Mean nearest-neighbour distance, bulk modulus, minimum direct gap and Young's modulus across crystals that contain phosphorus

Below are calculated mean nearest-neighbour distance, bulk modulus, minimum direct gap and Young's modulus for 10 crystals that contain phosphorus. Method: r2SCAN+D3(BJ), program: unnamed code.

```
crystal	structure	mean nearest-neighbour distance (Å)	bulk modulus (GPa)	minimum direct gap (eV)	Young's modulus (GPa)
Al2AsP	R3m	2.39	85	2.6	122.1
BeSnP2	I-42d	2.26	82	1.4	137.0
PH2C8OF3	P-1	1.30	13	1.7	15.5
Al4AsP3	Cm	2.37	89	2.1	126.5
Al3Ga2InP6	P31m	2.37	88	2.1	124.2
Ga4AsP3	Cm	2.36	87	1.8	138.1
PTeH2C8F3	P-1	1.36	11	1.3	13.5
In2AsP	R3m	2.57	65	0.5	81.6
In4AsP3	Cm	2.55	68	0.8	85.2
AsPTe3	C2/m	2.77	35	0.3	57.3
```

Ga4AsP3 has the highest Young's modulus in the table at 138.1 GPa, and PTeH2C8F3 the lowest at 13.5 GPa. Young's modulus and bulk modulus tend to move together here. The crystals with a higher Young's modulus mostly show a higher bulk modulus.

This does not hold for BeSnP2 and Al3Ga2InP6, though: the Young's modulus of BeSnP2 is higher (137.0 GPa compared with 124.2 GPa), yet its bulk modulus is lower than that of Al3Ga2InP6 (82 GPa compared with 88 GPa). Al4AsP3 126.5 GPa, Ga4AsP3 138.1 GPa, In4AsP3 85.2 GPa: a step down the group each time, but no steady rise or fall in the Young's modulus. Splitting the table: 3 crystals contain aluminium, and their mean Young's modulus is 124.3 GPa, against 75.5 GPa for the remaining ones.